Table of calculated density, maximum atomic spin moment and Debye temperature: crystals that contain iron

We calculate the density, maximum atomic spin moment and Debye temperature of 13 crystals that contain iron with r2SCAN, using the unnamed plane-wave code, and collect the values in the table below.

\begin{tabular}{lrrr}
\hline
crystal & density (g/cm³) & max. spin moment of an atom (μB) & elastic Debye temperature (K) \\
\hline
GaFeCo2 (Heusler) & 8.86 & 2.95 & 511.30 \\
Sc2Zn4FeGe2 (I4/mmm) & 6.03 & 2.56 & 376.32 \\
Sr2FeBiO6 (Fm-3m) & 6.68 & 3.85 & 478.70 \\
FeRu5Sn6 (C2/m) & 9.04 & 3.00 & 326.16 \\
Sr2FeRuO6 (Fm-3m) & 5.86 & 3.85 & 575.56 \\
Fe3As (Pm-3n) & 8.14 & 2.76 & 412.42 \\
FeCu3Se4 (P-43m) & 5.53 & 3.14 & 214.20 \\
FeCo (CsCl type) & 8.33 & 3.10 & 549.21 \\
AlFeAu2O4 (R-3m) & 9.58 & 4.00 & 375.39 \\
ZnFe2Co4Si (P4/nmm) & 8.27 & 2.95 & 537.10 \\
Fe2Ni4Pt3 (C2/m) & 13.60 & 3.28 & 338.45 \\
FeMo (CsCl type) & 9.17 & 2.58 & 393.80 \\
FeCoRuGe (P3m1) & 9.59 & 3.20 & 462.32 \\
\hline
\end{tabular}

The Debye temperature does not follow the density in any clear way here. For the 4 crystals that contain cobalt, the mean Debye temperature comes to 514.98 K. The remaining crystals average 387.89 K. The Debye temperature ranges from 214.20 K for FeCu3Se4 to 575.56 K for Sr2FeRuO6.